### Shear modulus and minimum optical phonon frequency of crystals of four elements

Below are shear modulus and minimum optical phonon frequency of 8 crystals of four elements. All values were calculated in CP2K with PBE+D3(BJ).

```
crystal	structure	shear modulus (GPa)	min. optical phonon at Γ (cm⁻¹)
RbSnIBr2	P4/mmm	9	-30.8
GaInSeS	P-6m2	18	35.9
Ga2In2Sb3As	R3m	22	30.7
BiSb3Te4Se2	Cm	24	36.9
GaInSbP	R3m	30	-28.4
GaCu2BSe4	I-4	34	33.2
Ga4SbPN2	I-42m	35	96.5
Al2GaInO6	R3	107	158.5
```

The highest minimum optical phonon frequency belongs to Al2GaInO6, at 158.5 cm⁻¹. The lowest minimum optical phonon frequency belongs to RbSnIBr2, at -30.8 cm⁻¹. Crystals with a higher minimum optical phonon frequency mostly have a higher shear modulus. The trend does not hold for GaInSeS and GaInSbP. GaInSeS has the higher minimum optical phonon frequency, 35.9 cm⁻¹ against -28.4 cm⁻¹, but its shear modulus is lower, 18 GPa against 30 GPa. The tendency fails for BiSb3Te4Se2 and GaCu2BSe4 too: although the minimum optical phonon frequency of BiSb3Te4Se2 (36.9 cm⁻¹) is higher than that of GaCu2BSe4 (33.2 cm⁻¹), its shear modulus (24 GPa) is lower than that of GaCu2BSe4 (34 GPa). Imaginary frequencies are listed as negative numbers. Where one appears, the structure is not stable in this form.